## Density and band gap of crystals of space group Cm that contain sulfur

Listed here are 18 crystals of space group Cm that contain sulfur and their density and band gap, each value calculated by GPAW 26.7.0 with PBEsol.

| crystal | density (g/cm³) | band gap (eV) |
|---|---|---|
| Mg3ZnSe2S2 | 3.2 | 2.23 |
| Mg2ZnCdS4 | 3.3 | 2.04 |
| Mg2TeS | 3.2 | 1.93 |
| Al3GaTe2S4 | 3.5 | 1.85 |
| Al3GaS6 | 3.0 | 1.68 |
| Al2GaInS6 | 3.6 | 1.47 |
| Zn8TeSeS6 | 4.7 | 0.88 |
| NaLi3S6 | 2.1 | 0.84 |
| Ge3SnS4 | 4.8 | 0.20 |
| Ge3Sn3Te3Se2S | 6.1 | 0.18 |
| HfSnSe2S2 | 5.9 | 0.00 |
| MnIn2AgSe3S | 5.3 | 0.00 |
| Zn3HgTeS3 | 5.7 | 0.00 |
| TiSn3Te2Se2S4 | 5.1 | 0.00 |
| MnIn2AgSeS3 | 4.8 | 0.00 |
| Sn4TeSe2S5 | 5.1 | 0.00 |
| CoNiPbS4 | 5.8 | 0.00 |
| Ti2NiSe2S2 | 5.4 | 0.00 |

Crystals that contain magnesium (3 of them) average 2.07 eV in band gap. The others average 0.47 eV. Band gap tends to be smaller where density is higher. Compare Ge3Sn3Te3Se2S and MnIn2AgSe3S. Ge3Sn3Te3Se2S has a higher density (6.1 g/cm³ vs 5.3 g/cm³), but its band gap is larger: 0.18 eV vs 0.00 eV. A further exception is Mg2ZnCdS4 versus NaLi3S6. Despite the higher density of Mg2ZnCdS4, 3.3 g/cm³ against 2.1 g/cm³, its band gap is larger, 2.04 eV against 0.84 eV.